Each row gives the calculated ionisation energy and electron affinity of one of 12 sheets that contain selenium (HSE06@PBE, GPAW 26.7.0). The crystal structures were relaxed beforehand with r2SCAN+D3(BJ).

| crystal | form | ionisation energy (eV) | electron affinity (eV) |
|---|---|---|---|
| WTeSe | single layer | 4.96 | 3.3 |
| WSeS | single layer | 5.55 | 3.3 |
| AgSbP2Se6 | 2 layers | 5.73 | 3.8 |
| In2SeS | single layer | 6.60 | 4.1 |
| BiSbTeSe2 | 2 layers | 5.65 | 4.5 |
| HfSe2 | 2 layers | 5.98 | 4.6 |
| ZrHf3Se8 | 2 layers | 5.98 | 4.7 |
| Hf3SeS5 | 3 layers | 6.70 | 4.8 |
| Zr2HfSe6 | 4 layers | 6.01 | 4.8 |
| ZrSeS | 2 layers | 6.31 | 4.9 |
| GeSn3Se8 | single layer | 6.34 | 5.2 |
| GeSn2Se6 | 2 layers | 6.28 | 5.3 |

In most pairs of crystals, the one with the larger electron affinity also has the higher ionisation energy. Zr2HfSe6 goes against this: its electron affinity is larger than that of In2SeS (4.8 eV against 4.1 eV), yet its ionisation energy is lower (6.01 eV against 6.60 eV). The 4 crystals that contain sulfur average 6.29 eV in ionisation energy, the others 5.87 eV.